The table below lists the bulk modulus, density, mean nearest-neighbour distance and shear modulus of 7 crystals of two elements, which we calculate with PBE in GPAW.

```
crystal     structure  bulk modulus (GPa)  density (g/cm³)  mean nearest-neighbour distance (Å)  shear modulus (GPa)
SiGe             Pmna                74.9             3.79                                 2.40                54.67
OsSe2            Pnnm               142.9            10.23                                 2.47                92.35
PdRu3      Cu3Au type               272.0            12.08                                 2.71               158.87
TlSe           I4/mcm                21.4             7.78                                 2.92                 8.96
YTe       zinc blende                40.5             4.47                                 2.97                 1.85
K2S      antifluorite                18.9             1.76                                 3.23                 9.82
K2Se     antifluorite                16.3             2.27                                 3.34                 8.58
```

The bulk modulus ranges from 16.3 GPa for K2Se to 272.0 GPa for PdRu3. The mean nearest-neighbour distance and the bulk modulus largely run against each other: a larger mean nearest-neighbour distance usually comes with a lower bulk modulus. Compared with SiGe, PdRu3 has a larger mean nearest-neighbour distance, 2.71 Å against 2.40 Å, but a bulk modulus that is higher, 272.0 GPa against 74.9 GPa.

As PBE usually overestimates volumes slightly, the densities it gives are a little low.